We calculated the density and effective electron mass of 14 crystals that contain oxygen with PBEsol. The calculations were run in SIESTA 5.4.2, and the results are collected in the table below. The mean atomic mass listed here follows from the formula alone and is not an output of the calculations.

| crystal | density (g/cm³) | electron mass (mₑ) | mean atomic mass (u) |
|---|---|---|---|
| Nb2GaInO8 (P2) | 6.0 | 1.180 | 41.53 |
| ZrHf2TiO8 (P2) | 6.5 | 0.823 | 52.01 |
| Ti3GeO8 (P2/m) | 4.7 | 0.739 | 28.69 |
| SrZr2SnO6 (Pmm2) | 5.7 | 0.738 | 48.48 |
| LuAuO2 (P6_3/mmc) | 10.8 | 0.549 | 100.98 |
| HfSi2SnO8 (P-1) | 6.7 | 0.385 | 40.11 |
| Lu2O3 (R-3c) | 9.9 | 0.380 | 79.59 |
| YScIn2O6 (P-3m1) | 5.6 | 0.325 | 45.95 |
| AlAgO2 (R-3m) | 6.7 | 0.305 | 41.71 |
| ScAsO4 (Cmmm) | 4.7 | 0.298 | 30.65 |
| ScInO3 (P6_3/mmc) | 5.4 | 0.284 | 41.55 |
| ScGaIn2O6 (R3) | 6.2 | 0.269 | 44.03 |
| SnPbO3 (cubic perovskite) | 9.0 | 0.211 | 74.78 |
| ZnO (zinc blende) | 5.8 | 0.144 | 40.69 |

For the 4 crystals that contain scandium, the mean density comes to 5.5 g/cm³. The remaining crystals give a mean of 7.2 g/cm³. Broadly, the density follows the mean atomic mass: a higher mean atomic mass mostly goes with a higher density. One exception is YScIn2O6. Its mean atomic mass is higher than that of HfSi2SnO8 (45.95 u against 40.11 u), yet its density is lower (5.6 g/cm³ against 6.7 g/cm³). The lower density of YScIn2O6 compared with HfSi2SnO8, despite its heavier atoms, comes from the space each atom occupies: 13.595 Å³ for YScIn2O6, against 9.977 Å³ for HfSi2SnO8.